This table collects basal-plane lattice thermal conductivity at 300 K, minimum direct gap and density for 7 crystals that contain gallium, all obtained from r2SCAN calculations in the unnamed code.

| crystal | basal-plane lattice thermal conductivity at 300 K (W/(m K)) | minimum direct gap (eV) | density (g/cm³) |
|---|---|---|---|
| Ga5InP6 (P3m1) | 58.5 | 1.273 | 4.25 |
| AlGa4As5 (R3m) | 39.0 | 1.128 | 4.96 |
| Ga3In2P5 (R3m) | 34.6 | 1.208 | 4.40 |
| GaSb (wurtzite) | 31.3 | 0.408 | 5.52 |
| Al4GaN5 (R-3m) | 26.5 | 4.900 | 4.86 |
| AlGa2In2As5 (I-4m2) | 22.6 | 0.751 | 5.13 |
| AlGa2InSb4 (P3m1) | 18.1 | 0.269 | 5.22 |

Crystals with a higher density mostly have a smaller minimum direct gap. GaSb departs from the tendency relative to AlGa2InSb4: a higher density (5.52 g/cm³ against 5.22 g/cm³) with a larger minimum direct gap (0.408 eV against 0.269 eV).